The table lists minimum direct gaps for 9 crystals that contain gallium, calculated with HSE06@PBE in GPAW. The crystal structures were relaxed beforehand with PBE. The mean atomic mass is not a calculated result. It follows from the formula. Some of these crystals exist only on paper. Calculations like these do not tell whether all of them can be made.

| crystal | minimum direct gap (eV) | mean atomic mass (u) |
|---|---|---|
| GaAgTe2 (I-42d) | 0.9 | 108.2 |
| AlGaBAs3 (P3m1) | 0.8 | 55.4 |
| Y5GaN6 (P3m1) | 1.8 | 49.9 |
| YGaN2 (P3m1) | 2.1 | 46.7 |
| Ga2InBN4 (Cm) | 2.2 | 40.1 |
| NbGaO4 (Cmmm) | 3.5 | 37.8 |
| Y3Al3Ga2N8 (P3m1) | 2.9 | 37.4 |
| YMgGaO4 (I4mm) | 4.8 | 35.3 |
| MgGa2O4 (spinel) | 4.7 | 32.5 |

Minimum direct gap ranges from 0.8 eV for AlGaBAs3 to 4.8 eV for YMgGaO4. The mean atomic mass and the minimum direct gap tend to move in opposite directions: a higher mean atomic mass mostly comes with a smaller minimum direct gap. GaAgTe2 does not fit this trend. Its mean atomic mass is higher than that of AlGaBAs3 (108.2 u against 55.4 u), yet its minimum direct gap is larger (0.9 eV against 0.8 eV). Split by whether they contain oxygen, the crystals give mean minimum direct gap values of 4.3 eV (3 crystals) and 1.8 eV (the rest).